# Crystals that contain molybdenum: Fermi velocity and density of states near the Fermi level

The table holds calculated Fermi velocity and density of states near the Fermi level. It covers 9 crystals that contain molybdenum. The method is PBEsol+SOC, and the program is FLEUR MaX-R8.1. Geometries were taken from a PBEsol relaxation done beforehand. Unlike the other columns, the mean atomic mass needs no calculation. It is fixed by the formula.

```
crystal           mean Fermi velocity (×10⁵ m/s)  mean atomic mass (u)  DOS within 0.2 eV of the Fermi level (states/eV per atom)
IrMo (Pmma)                                5.339                144.09                                                      0.693
WMo2 (I4/mmm)                              7.161                125.25                                                      0.558
TaMo2 (I4/mmm)                             7.757                124.28                                                      0.432
AgMo (Cmmm)                                5.624                101.91                                                      0.676
Nb2RuMo (P4/mmm)                           3.969                 95.71                                                      0.467
Cu2RuMo (P4/mmm)                           3.528                 81.03                                                      0.717
TiMo2 (I4/mmm)                             4.989                 79.92                                                      0.774
Ti2RuMo (P4/mmm)                           4.850                 73.19                                                      0.783
VMoC2 (P-3m1)                              3.110                 42.73                                                      0.719
```

The Fermi velocity ranges from 3.110 ×10⁵ m/s for VMoC2 to 7.757 ×10⁵ m/s for TaMo2. Where the Fermi velocity is higher, the mean atomic mass is usually higher too. TaMo2 and IrMo are one exception to this. The Fermi velocity of TaMo2 is higher (7.757 ×10⁵ m/s against 5.339 ×10⁵ m/s). Its mean atomic mass is lower (124.28 u against 144.09 u). The mean Fermi velocity is 4.116 ×10⁵ m/s for the 3 crystals that contain ruthenium. For the remaining crystals it is 5.663 ×10⁵ m/s.